For 6 crystals of four elements, the refractive index at 589 nm and formation energy were calculated with r2SCAN+rVV10 using VASP. The results are given below. The mean atomic mass in the table is taken from the chemical formula, not from the calculations.

<table>
<tr><th>crystal</th><th>structure</th><th>mean atomic mass (u)</th><th>refractive index at 589 nm</th><th>formation energy (eV/atom)</th></tr>
<tr><td>AlGaTeS2</td><td>Imm2</td><td>57.7</td><td>2.738</td><td>-0.89</td></tr>
<tr><td>TiSn3Se7S</td><td>Pm</td><td>82.4</td><td>3.220</td><td>-0.65</td></tr>
<tr><td>Bi3SbTe4Se2</td><td>Pm</td><td>141.7</td><td>6.146</td><td>-0.31</td></tr>
<tr><td>Mg2ZnGe3O6</td><td>Pm</td><td>35.7</td><td>2.816</td><td>-1.74</td></tr>
<tr><td>Mg2ZnSn3O6</td><td>Pm</td><td>47.2</td><td>2.981</td><td>-1.83</td></tr>
<tr><td>Ba2HfTiO6</td><td>P4/mmm</td><td>59.7</td><td>2.383</td><td>-3.67</td></tr>
</table>

At 6.146, the refractive index at 589 nm of Bi3SbTe4Se2 is the highest in the set. That of Ba2HfTiO6, 2.383, is the lowest. The formation energy is mostly higher where the refractive index at 589 nm is higher, though not in every case. The tendency does not hold for Mg2ZnSn3O6 and AlGaTeS2. Although Mg2ZnSn3O6 has the higher refractive index at 589 nm, 2.981 compared with 2.738, its formation energy of -1.83 eV/atom is lower than the -0.89 eV/atom of AlGaTeS2. Crystals that contain oxygen, 3 in number, average a refractive index at 589 nm of 2.727. The rest average 4.035.